### Summary: density of states near the Fermi level, transverse speed of sound and elastic constant C33 of crystals of three elements

Using Quantum ESPRESSO with PBEsol, I calculated the density of states near the Fermi level, transverse speed of sound and elastic constant C33 of 12 crystals of three elements, and these are the values.

<table>
<tr><th>crystal</th><th>structure</th><th>DOS within 0.2 eV of the Fermi level (states/eV per atom)</th><th>transverse speed of sound (km/s)</th><th>C33 (GPa)</th></tr>
<tr><td>Ti2PtW</td><td>P4/mmm</td><td>0.6</td><td>2.594</td><td>314</td></tr>
<tr><td>SrAg2Si2</td><td>I4/mmm</td><td>0.3</td><td>2.831</td><td>154</td></tr>
<tr><td>HfNi2Si2</td><td>I4/mmm</td><td>0.5</td><td>3.079</td><td>300</td></tr>
<tr><td>Al2W3Mo3</td><td>R32</td><td>0.4</td><td>3.375</td><td>414</td></tr>
<tr><td>TiVAs</td><td>P4/nmm</td><td>0.6</td><td>3.481</td><td>236</td></tr>
<tr><td>NbCo2Ir</td><td>P4/mmm</td><td>0.8</td><td>3.509</td><td>437</td></tr>
<tr><td>Al2AsP</td><td>R-3m</td><td>0.3</td><td>3.550</td><td>152</td></tr>
<tr><td>V2AlFe3</td><td>P4/mmm</td><td>0.8</td><td>3.962</td><td>378</td></tr>
<tr><td>Al2PN</td><td>R-3m</td><td>0.2</td><td>3.992</td><td>317</td></tr>
<tr><td>TaMoC2</td><td>P4/mmm</td><td>0.4</td><td>4.258</td><td>744</td></tr>
<tr><td>ZrHfC2</td><td>P4/mmm</td><td>0.1</td><td>4.306</td><td>522</td></tr>
<tr><td>TiWC2</td><td>P4/mmm</td><td>0.4</td><td>4.687</td><td>807</td></tr>
</table>

TiWC2 has the highest transverse speed of sound in the table (4.687 km/s), and Ti2PtW has the lowest transverse speed of sound (2.594 km/s). As a tendency, I see a higher transverse speed of sound in the crystals whose elastic constant C33 is higher. This does not hold for Ti2PtW and Al2AsP. With 314 GPa against 152 GPa, Ti2PtW has the higher elastic constant C33, yet its transverse speed of sound is lower: 2.594 km/s against 3.550 km/s.